**Point defects in crystals that contain indium, with calculated change in volume per atom and distance to the site's neighbours**

Calculations with PBE+D3(BJ) in VASP gave the change in volume per atom and distance to the site's neighbours of the 19 point defects in crystals that contain indium listed here.

| crystal | crystal structure | defect | change in volume (%) | mean distance to neighbours (Å) |
|---|---|---|---|---|
| LiInO2 | P4/nmm | 25% Mn, +1.5% biaxial strain in the (001) plane | 3.1 | 1.972 |
| GaIn3Se4 | P3m1 | 8.33% Pb | 1.6 | 2.851 |
| GaIn3Se2S2 | R3m | Bi-doped, cell of 32 atoms | 1.6 | 2.919 |
| Ga3InS4 | P3m1 | 16.7% Ge | 1.4 | 2.411 |
| Ga2In2TeSe3 | P3m1 | 25% Ge | 1.3 | 2.585 |
| Ga3InSe4 | P3m1 | 6.25% Sb, −1% biaxial strain in the (0001) plane | 1.3 | 2.838 |
| In6Te3Se2S | P3m1 | Pb-doped, cell of 48 atoms | 0.9 | 2.889 |
| ZnIn2S4 | R3m | 12.5% Sn | 0.7 | 2.707 |
| GaIn3TeSe3 | P3m1 | 25% Ge | 0.7 | 2.574 |
| Ga3InTeSe3 | P3m1 | Sb-doped, cell of 32 atoms | 0.7 | 2.820 |
| In2Sb2Te5Se | Cm | 20% Bi | 0.6 | 3.104 |
| InAlN2 | P3m1 | C-doped, cell of 48 atoms | 0.5 | 2.222 |
| In2Te3 | R-3m | 4.76% Bi | -0.1 | 3.142 |
| GaInTeSe | P-6m2 | 12.5% Si | -0.2 | 2.567 |
| Ga6In2Te3Se5 | P3m1 | 16.7% Sn | -0.2 | 2.939 |
| GaInS2 | P-6m2 | 6.25% P | -0.4 | 2.338 |
| InSbTe3 | P-1 | Ge-doped, cell of 30 atoms | -0.8 | 3.003 |
| GaIn7Se8 | Pm | 12.5% P | -1.2 | 2.499 |
| GaIn3S4 | P3m1 | 25% Cl | -1.3 | 2.794 |

Of the crystals listed, LiInO2 with 25% Mn had the largest change in volume per atom, 3.1 %, and GaIn3S4 with 25% Cl had the smallest change in volume per atom, -1.3 %. Between the change in volume per atom and the distance to the site's neighbours, the table revealed no consistent tendency.